Table of density of states near the Fermi level, net spin moment per atom and work function for films that contain manganese

The table covers 12 films that contain manganese. For each one it lists the density of states near the Fermi level, net spin moment per atom and work function, as calculated in VASP 6.6.1 with PBE. Before these calculations, the structures had been relaxed with PBEsol, which is not the method used for the values here.

```
crystal          crystal structure                     film  DOS within 0.2 eV of the Fermi level (states/eV per atom)  net moment per atom (μB)  work function (eV)
Mn2CoAu(110)                P4/mmm                    6.3 Å                                                       0.69                      2.30               4.488
MnSb(11-20)                      –   8 Å, Mn at the surface                                                       0.65                      1.59               4.270
Mn3Sn(0001)               P6_3/mmc                    6.4 Å                                                       1.20                      1.50               4.424
MnNi3(111)              Cu3Au type                    4.0 Å                                                       1.11                      1.39               4.754
MnAs(100)                     Pnma                    8.1 Å                                                       0.61                      1.35               4.803
MnPt3(111)              Cu3Au type                    6.7 Å                                                       1.08                      1.13               5.253
MnGaNi2(100)                I4/mmm                    3.7 Å                                                       0.58                      1.12               4.271
Mn2AlGaGe2(001)                  –  12 Å, Ga at the surface                                                       0.48                      0.74               4.739
MnAlGe(001)                      –  12 Å, Al at the surface                                                       0.47                      0.71               4.578
MgMn2AlGe2(001)                  –  12 Å, Mg at the surface                                                       0.40                      0.62               3.640
NaMnH4(010)                   Cmmm                   13.5 Å                                                       0.22                      0.48               4.559
MnAl2B6(10-11)                   –  12 Å, Mn at the surface                                                       0.28                      0.33               4.692
```

On the whole, density of states near the Fermi level and net spin moment per atom move in the same direction here. Crystals with a higher density of states near the Fermi level mostly show a larger net spin moment per atom. A counterexample is Mn3Sn(0001), which has a higher density of states near the Fermi level than Mn2CoAu(110) (1.20 states/eV per atom against 0.69 states/eV per atom) and still a net spin moment per atom that is smaller (1.50 μB against 2.30 μB). MnNi3(111) and MnSb(11-20) form another exception. MnNi3(111) has the higher density of states near the Fermi level (1.11 states/eV per atom against 0.65 states/eV per atom), yet its net spin moment per atom is smaller, with 1.39 μB compared with 1.59 μB for MnSb(11-20). The mean net spin moment per atom is 0.60 μB for the 4 crystals that contain aluminium and 1.36 μB for all the others. Of all the crystals listed, Mn2CoAu(110) has the largest net spin moment per atom (2.30 μB) and MnAl2B6(10-11) the smallest (0.33 μB).